**Computed volume per atom and density of crystals that contain arsenic**

This table holds the volume per atom and density that I calculated for 17 crystals that contain arsenic. The calculations were done with PBE+D3(BJ) in VASP. Unlike the other values, the mean atomic mass follows from the formula alone.

| crystal | structure | mean atomic mass (u) | volume per atom (Å³) | density (g/cm³) |
|---|---|---|---|---|
| AgAsH4O4 | P2/m | 25.1 | 10.0 | 4.18 |
| LaAs | rock salt | 106.9 | 28.7 | 6.19 |
| Y2Bi2AsCl | P3m1 | 117.7 | 28.9 | 6.77 |
| AsHSe3 | R-3 | 62.6 | 17.8 | 5.84 |
| AsPTeSe2 | Cm | 78.3 | 23.3 | 5.58 |
| SnPbAsP | R3m | 108.0 | 32.4 | 5.54 |
| AlB3As4 | Imm2 | 44.9 | 19.0 | 3.92 |
| Sb3As5O12 | P1 | 46.6 | 16.3 | 4.73 |
| Sc2Bi2As3I3 | C2/m | 111.3 | 29.0 | 6.37 |
| B2SbAs3 | P-6m2 | 61.4 | 20.8 | 4.91 |
| As2SeSBr2 | P2_1/m | 70.1 | 24.4 | 4.77 |
| YIn2Bi2As | P-6m2 | 135.2 | 36.7 | 6.12 |
| Sb2As2Te5Se | Cm | 111.0 | 28.4 | 6.50 |
| Sb3AsSe6 | Cm | 91.4 | 25.2 | 6.03 |
| Al2GaB3As3N3 | P-62m | 35.2 | 15.4 | 3.80 |
| GaInBAs3 | P6_3mc | 70.0 | 18.6 | 6.26 |
| SbAsSe3 | Pnma | 86.7 | 24.9 | 5.78 |

The largest volume per atom in the table belongs to YIn2Bi2As (36.7 Å³), the smallest to AgAsH4O4 (10.0 Å³). Crystals with a higher mean atomic mass mostly have a larger volume per atom as well.

An exception is Y2Bi2AsCl: its mean atomic mass (117.7 u) is higher than that of SnPbAsP (108.0 u), yet its volume per atom (28.9 Å³) is smaller than that of SnPbAsP (32.4 Å³). The 3 crystals that contain bismuth have a mean volume per atom of 31.5 Å³. The others have a mean of 21.8 Å³.